## A comparison of densities of states near the Fermi level in crystals that contain hafnium

In the following table, 14 crystals that contain hafnium are compared by their densities of states near the Fermi level. These values come from calculations with revTPSS in VASP. For the relaxation of the crystal structures, PBE was used, a different method from the one behind these values. The mean atomic mass is included for comparison. It is found from the formula rather than from the calculations.

| crystal | structure | mean atomic mass (u) | DOS within 0.2 eV of the Fermi level (states/eV per atom) |
|---|---|---|---|
| HfSiSe4 | Cmmm | 87.1 | 0.160 |
| HfSnSe4 | Cmmm | 102.2 | 0.174 |
| HfTaSi4 | F222 | 78.6 | 0.231 |
| Hf3RuN4 | R-3m | 86.6 | 0.233 |
| HfWSe8 | P422 | 99.4 | 0.284 |
| HfWS8 | P422 | 61.9 | 0.289 |
| HfWTe8 | P422 | 138.3 | 0.296 |
| Zr3Hf2CN4 | I4mm | 69.9 | 0.305 |
| Ca3Hf3Al2C2 | P-4m2 | 73.4 | 0.334 |
| HfTiSi3Ge | C2 | 63.9 | 0.346 |
| HfTiSi4 | F222 | 56.4 | 0.347 |
| Hf2Ti3CN4 | R3m | 56.9 | 0.347 |
| HfTiSi2 | Cmmm | 70.6 | 0.524 |
| HfNbO4 | P-4m2 | 55.9 | 0.652 |

Among these crystals, the density of states near the Fermi level is highest for HfNbO4 (0.652 states/eV per atom) and lowest for HfSiSe4 (0.160 states/eV per atom). In most cases, a crystal with a higher mean atomic mass has a lower density of states near the Fermi level. HfWTe8 and HfTaSi4 go against this tendency. HfWTe8 has the higher mean atomic mass of the two (138.3 u against 78.6 u), but its density of states near the Fermi level (0.296 states/eV per atom) is higher than that of HfTaSi4 (0.231 states/eV per atom). The same kind of deviation appears for Ca3Hf3Al2C2 and HfWS8. The mean atomic mass of Ca3Hf3Al2C2 is higher (73.4 u against 61.9 u), while its density of states near the Fermi level, 0.334 states/eV per atom, is higher than the value of 0.289 states/eV per atom for HfWS8. Although the mean atomic mass of Hf2Ti3CN4 (56.9 u) is almost equal to that of HfNbO4 (55.9 u), the density of states near the Fermi level differs clearly: 0.347 states/eV per atom against 0.652 states/eV per atom. The 3 crystals that contain selenium have a mean density of states near the Fermi level of 0.206 states/eV per atom, while the others have a mean density of states near the Fermi level of 0.355 states/eV per atom. The series HfWS8 0.289 states/eV per atom, HfWSe8 0.284 states/eV per atom, HfWTe8 0.296 states/eV per atom changes only one element, which moves down a group of the periodic table. The density of states near the Fermi level does not change in a single direction along it.